We calculated the Young's modulus and Debye temperature of 15 crystals that contain nickel. The method was EAM, and the program was LAMMPS. The mean atomic mass is derived from the formula of each crystal. It is not an output of the calculations.

```
crystal,structure,Young's modulus (GPa),elastic Debye temperature (K),mean atomic mass (u)
TiNi,CsCl type,116.0,363,53
Fe2NiPt,Pmm2,123.7,275,91
FeNiPt,P3m1,130.6,268,103
Ni3Au,Cu3Au type,133.8,288,93
NiCu2Pt,R-3m,136.9,287,95
Fe2CoNi2,R3m,145.9,377,58
Co5NiPd,Cm,150.0,360,66
NiCu6Pt,P-6m2,150.8,330,79
FeNiPdPt,P4/mmm,152.8,293,104
Co2NiPd,P-6m2,163.0,365,71
Ni3Pd,Cu3Au type,165.8,369,71
CoNiPt2,I4/mmm,167.4,276,127
CoNiCu2,Pmmm,176.9,408,61
CoNi4Cu,Cm,185.5,422,60
Fe3Ni,Cu3Au type,221.3,466,57
```

The Debye temperature of Fe3Ni is the highest in this set, at 466 K. At the other end, FeNiPt has a Debye temperature of 268 K. Debye temperature and mean atomic mass tend to move in opposite directions. Where the Debye temperature is higher, the mean atomic mass is usually lower. Compare FeNiPdPt with Fe2NiPt. The Debye temperature is 293 K for FeNiPdPt and 275 K for Fe2NiPt. The mean atomic mass, however, is 104 u for FeNiPdPt and 91 u for Fe2NiPt, so that of FeNiPdPt is higher. The tendency also fails for CoNiCu2 compared with TiNi. The Debye temperature is 408 K for CoNiCu2 and 363 K for TiNi, so CoNiCu2 has the higher Debye temperature. The mean atomic mass is 61 u for CoNiCu2 and 53 u for TiNi, so that of CoNiCu2 is higher. Fe2NiPt and CoNiPt2 are almost equal in Debye temperature. They are far apart in mean atomic mass: 91 u against 127 u. Their values of Debye temperature are 275 K and 276 K.